The following table holds the distance to the site's neighbours, change in volume per atom and density of states near the Fermi level of 10 point defects in crystals that contain tin. All values come from calculations with PBE in VASP.

| crystal | crystal structure | defect | mean distance to neighbours (Å) | change in volume (%) | DOS within 0.4 eV of the Fermi level (states/eV per atom) |
|---|---|---|---|---|---|
| SiGe2Sn | P3m1 | Sb-doped, cell of 36 atoms | 2.777 | 1.489 | 0.2 |
| SiSn | P3m1 | Pb-doped, cell of 24 atoms | 2.863 | 0.661 | 0.2 |
| CuAg2Sn | Pmm2 | 25% Au | 2.946 | 0.090 | 0.3 |
| Si2GeSnC2 | P3m1 | Al-doped, cell of 24 atoms | 2.346 | -0.314 | 0.1 |
| Ba2TaSnO6 | P4/mmm | In-doped, cell of 40 atoms | 2.177 | -0.503 | 0.1 |
| GeSn2C | R3m | 25% P | 2.600 | -0.558 | 0.2 |
| FeSn | P6/mmm | Al-doped, cell of 36 atoms | 2.572 | -0.942 | 0.7 |
| Ni3Sn2S2 | R-3m | 25% P | 2.191 | -1.714 | 0.5 |
| CuAg11Sn4 | Pmm2 | 25% Ge | 2.957 | -1.971 | 0.3 |
| FeCo2Sn3 | Pmma | 16.7% Ge | 2.542 | -3.447 | 0.9 |

Among the crystals, CuAg11Sn4 with 25% Ge reaches the largest distance to the site's neighbours with 2.957 Å, while In-doped Ba2TaSnO6 shows the smallest distance to the site's neighbours with 2.177 Å. The distance to the site's neighbours does not follow the change in volume per atom in any clear way across these crystals.